The table lists the volume per atom and density of 10 elemental crystals, calculated with PBE+D3(BJ) in the unnamed code.

| crystal | volume per atom (Å³) | density (g/cm³) |
|---|---|---|
| K (fcc) | 69.3 | 0.94 |
| Ca (fcc) | 40.1 | 1.66 |
| Mg (P6_3/mmc) | 21.8 | 1.85 |
| Sr (P6_3/mmc) | 52.3 | 2.78 |
| I (C2/m) | 39.9 | 5.29 |
| Bi (R-3m) | 34.6 | 10.04 |
| Pb (bcc) | 30.1 | 11.43 |
| Hg (hcp) | 25.7 | 12.95 |
| W (fcc) | 16.1 | 19.01 |
| Os (bcc) | 14.5 | 21.80 |

- A larger volume per atom tends to go with a lower density.
- Bi and Mg run against this: Bi has the larger volume per atom (34.6 Å³ against 21.8 Å³), yet its density is higher (10.04 g/cm³ against 1.85 g/cm³).
- Density equals mean atomic mass divided by volume per atom. For Bi the volume per atom is larger than for Mg, but the mean atomic mass is larger still (209 u against 24 u), so Bi is denser.
- At 69.3 Å³, the volume per atom of K is the largest in the table. At 14.5 Å³, that of Os is the smallest.